### Calculated surface energy and work function of films that contain calcium

Below you will find 8 films that contain calcium, together with their surface energy and work function. These numbers were calculated using GPAW 26.7.0 and PBE.

```
crystal           crystal structure    film  surface energy (J/m²)  work function (eV)
CaZrSi2(010)                   Amm2  10.2 Å                    1.5               3.591
CaSi(001)                      Cmcm   9.7 Å                    0.8               3.409
Ca2LiMg(110)                Heusler  11.2 Å                    0.5               2.967
CaAg(100)                      Cmcm   6.2 Å                    0.7               3.270
CaGa3Si(100)                   I4mm   4.5 Å                    0.6               4.185
Ca2Ag7(001)                    Cmcm   7.1 Å                    0.7               4.001
CaGa2(10-10)               P6_3/mmc   7.8 Å                    1.2               4.395
CaAl2InAs(11-20)               P3m1   6.6 Å                    0.4               3.747
```

If you compare the work function with the surface energy, you will not find any clear pattern here.